The maximum atomic spin moment and defect formation energy of 11 manganese vacancies in crystals that contain oxygen are given below. These values come from calculations with PBE in VASP 6.6.1.

| crystal | crystal structure | defect | max. spin moment of an atom (μB) | defect formation energy (eV) |
|---|---|---|---|---|
| MnSO4 | Cmcm | Mn vacancy, cell of 35 atoms | 4.4 | 2.6 |
| Mn3O4 | I4_1/amd | Mn vacancy (site 1 of 2), cell of 27 atoms | 4.3 | −2.0 |
| LiNbMnO4 | P4_322 | Mn vacancy, cell of 27 atoms | 4.3 | 1.6 |
| TiMnO3 | R-3 | Mn vacancy, cell of 39 atoms | 4.3 | 2.0 |
| CaMn2O4 | C2/c | Mn vacancy (site 1 of 2), cell of 27 atoms | 3.5 | 2.9 |
| NaMnO2 | P2/c | Mn vacancy, cell of 31 atoms | 3.5 | 3.9 |
| Mn2In2O7 | Fd-3m | Mn vacancy, cell of 43 atoms | 2.8 | 9.9 |
| Li2MgMn3O8 | R-3m | Mn vacancy, cell of 27 atoms | 2.8 | 8.7 |
| VMnO4 | Pmn2_1 | Mn vacancy, cell of 23 atoms | 2.7 | 4.0 |
| MnSiO4 | Cmmm | Mn vacancy, cell of 35 atoms | 2.6 | 8.8 |
| MnHgO3 | cubic perovskite | Mn vacancy, cell of 39 atoms | 2.5 | 7.0 |

A tendency appears when we sort by the maximum atomic spin moment. As the maximum atomic spin moment becomes larger, the defect formation energy mostly becomes lower. An example against the trend is the Mn vacancy in Mn2In2O7 compared with the Mn vacancy in MnHgO3. With 2.8 μB against 2.5 μB, the Mn vacancy in Mn2In2O7 has the larger maximum atomic spin moment. Its defect formation energy, however, is higher: 9.9 eV against 7.0 eV. The maximum atomic spin moment ranges from 2.5 μB for the Mn vacancy in MnHgO3 to 4.4 μB for the Mn vacancy in MnSO4. So the Mn vacancy in MnSO4 has the largest value, and the Mn vacancy in MnHgO3 has the smallest.

The defects have no net charge. Atoms removed or added are exchanged with the pure elements.